### Point defects in crystals that contain indium and their calculated maximum shift of a host atom and defect formation energy

Calculations with PBE in Quantum ESPRESSO supply the maximum shift of a host atom and defect formation energy of the 16 point defects in crystals that contain indium shown below.

| crystal | crystal structure | defect | max. shift of a host atom (Å) | defect formation energy (eV) |
|---|---|---|---|---|
| Ta6InPb | Pm-3 | In-on-Pb antisite, cell of 32 atoms | 0.033 | -0.6 |
| LaIn3 | Cu3Au type | In-on-La antisite, cell of 32 atoms | 0.044 | 3.4 |
| AlInCu2O4 | R-3m | Cu vacancy, cell of 31 atoms | 0.084 | 1.0 |
| Ga5InN6 | P3m1 | N vacancy (site 1 of 6), cell of 35 atoms | 0.093 | 3.4 |
| GaIn5P6 | P3m1 | Ga interstitial, cell of 37 atoms | 0.098 | 2.2 |
| GaIn3As4 | P-43m | As-on-Ga antisite, cell of 32 atoms | 0.111 | 1.7 |
| ScInN2 | R-3m | In vacancy, +2% biaxial strain in the (0001) plane, cell of 27 atoms | 0.150 | 4.3 |
| GaInP2 | P3m1 | Ga-on-In antisite (site 3 of 3), cell of 36 atoms | 0.151 | -0.5 |
| In2Ag | I4/mcm | In vacancy, cell of 23 atoms | 0.159 | 0.6 |
| AlIn5N6 | P3m1 | N vacancy (site 4 of 6), cell of 35 atoms | 0.192 | 1.9 |
| GaInO3 | R-3 | Ga vacancy, cell of 39 atoms | 0.320 | 9.0 |
| InAlN2 | R3m | N vacancy (next to 3 Al and 1 In), cell of 27 atoms | 0.336 | 3.4 |
| Ga2In2AsP3 | R3m | As vacancy, cell of 31 atoms | 0.357 | 1.8 |
| GaInN2 | P3m1 | Ga vacancy, cell of 35 atoms | 0.371 | 6.5 |
| In2SbAs | P3m1 | In vacancy (next to 1 As and 3 Sb), cell of 35 atoms | 0.523 | 2.0 |
| InAgO2 | R-3m | H interstitial, cell of 29 atoms | 0.644 | 0.4 |

No clear relation between the maximum shift of a host atom and the defect formation energy can be discerned in this table. Of the crystals in the table, the Ga vacancy in GaInO3 has the highest defect formation energy, at 9.0 eV, and the In-on-Pb antisite in Ta6InPb the lowest, at -0.6 eV. The In vacancy in ScInN2 and the Ga-on-In antisite in GaInP2 have nearly the same maximum shift of a host atom (0.150 Å and 0.151 Å) but clearly different values of defect formation energy (4.3 eV and -0.5 eV).